For 15 point defects in crystals that contain indium, the defect formation energy and maximum shift of a host atom given here come from SevenNet-l3i5+D3(BJ) calculations run in SevenNet 0.13.0.

| crystal | crystal structure | defect | defect formation energy (eV) | max. shift of a host atom (Å) |
|---|---|---|---|---|
| ZnIn2S4 | R3m | S vacancy (next to 4 In), cell of 27 atoms | 1.6 | 1.23 |
| AlIn2N3 | P3m1 | F interstitial, cell of 37 atoms | -2.2 | 1.18 |
| Ga2In2SeS3 | P3m1 | S interstitial, cell of 33 atoms | 0.8 | 1.14 |
| AlInAs2 | P-4m2 | As vacancy, +2% biaxial strain in the (001) plane, cell of 31 atoms | 2.6 | 0.77 |
| AlIn4Sb2P3 | R3m | P vacancy (site 2 of 3), cell of 29 atoms | 2.1 | 0.67 |
| SrInSn | P6_3/mmc | Sn vacancy, cell of 35 atoms | 1.1 | 0.27 |
| Al2InN3 | Cm | In vacancy (site 2 of 2), cell of 35 atoms | 6.4 | 0.26 |
| ScZnInO4 | R3m | F interstitial, cell of 29 atoms | -1.8 | 0.25 |
| ScAlIn2O6 | R3 | Al vacancy, cell of 39 atoms | 11.6 | 0.20 |
| YScInN3 | Pmmm | In vacancy (site 2 of 2), cell of 23 atoms | 4.9 | 0.14 |
| Y3Sc4InN8 | Pmmm | N vacancy (next to 4 Sc and 2 Y), cell of 31 atoms | 3.7 | 0.14 |
| InAs | wurtzite | Li interstitial, cell of 37 atoms | -0.6 | 0.11 |
| AlInAsP | Pmm2 | Al interstitial, cell of 33 atoms | 2.1 | 0.10 |
| In2SeS | Cm | S-on-Se antisite (site 2 of 3), cell of 36 atoms | -0.3 | 0.06 |
| Sc2AlInN4 | R-3m | Sc-on-In antisite, cell of 32 atoms | -4.7 | 0.04 |

No clear link between defect formation energy and maximum shift of a host atom appears among these crystals. Among these crystals, the largest maximum shift of a host atom belongs to the S vacancy in ZnIn2S4 and the smallest maximum shift of a host atom to the Sc-on-In antisite in Sc2AlInN4.

Defect energies are given for neutral defects, with atoms exchanged with the pure elements.